Calculated band gap, mean nearest-neighbour distance and density for crystals that contain lithium

Using r2SCAN+SOC in VASP, the band gap, mean nearest-neighbour distance and density were calculated for 8 crystals that contain lithium, and the results are tabulated below. The mean atomic mass is not a calculated result but follows from the formula.

```
crystal     structure  band gap (eV)  mean atomic mass (u)  mean nearest-neighbour distance (Å)  density (g/cm³)
Li3Pt           Fm-3m           0.00                    54                               2.6118              6.5
Li3Au           Fm-3m           0.00                    54                               2.7009              6.0
Li3Cd           Fm-3m           0.00                    33                               2.8762              3.0
Li2Se    antifluorite           3.35                    31                               2.5932              2.9
LiI         rock salt           4.65                    67                               3.0103              4.1
LiBr        rock salt           5.70                    43                               2.7391              3.5
LiCl        rock salt           7.26                    21                               2.5537              2.1
LiF         rock salt          10.31                    13                               1.9942              2.7
```

Of all the entries, Li3Pt has the highest density, at 6.5 g/cm³. The lowest density, 2.1 g/cm³, is found for LiCl. On the whole, the density rises with the mean atomic mass. LiI and Li3Pt run against this: LiI has the higher mean atomic mass (67 u against 54 u), yet its density is lower, 4.1 g/cm³ against 6.5 g/cm³. Although the atoms of LiI are heavier, each occupies 27.280 Å³, against 13.715 Å³ in Li3Pt. Since density is mean atomic mass divided by volume per atom, that makes LiI the less dense.